### Estimated Vickers hardness and elastic constant C12 for a set of crystals of space group R3m

The estimated Vickers hardness and elastic constant C12 in the following table are calculated values. They were obtained with GFN1-xTB in tblite for 12 crystals of space group R3m.

```
crystal     estimated Vickers hardness (GPa)  C12 (GPa)
Si9GeSn6                                1.72      50.47
In7As5P2                                2.45      45.63
Si3Sn7                                  3.04      47.81
AlGa4SbAs4                              3.79      42.74
Ga7SbAs5P                               4.03      43.04
Al3Ga2As5                               4.34      43.95
Al4Ga3As7                               4.35      43.70
Si3Ge5Sn2                               4.56      47.85
Al3In2P5                                4.58      48.43
Al7As5P2                                4.62      47.67
Ga7As5P2                                4.88      38.56
Al5P4N                                  5.29      52.51
```

- Of all crystals in the table, Al5P4N has the highest estimated Vickers hardness (5.29 GPa), and Si9GeSn6 has the lowest estimated Vickers hardness (1.72 GPa).
- No clear connection between the estimated Vickers hardness and the elastic constant C12 can be seen in this table.
- Look at the series Al7As5P2 4.62 GPa, Ga7As5P2 4.88 GPa, In7As5P2 2.45 GPa. One element goes down its group, and the estimated Vickers hardness does not change in one direction only.
- The 3 crystals that contain silicon have a mean estimated Vickers hardness of 3.11 GPa, the others one of 4.26 GPa.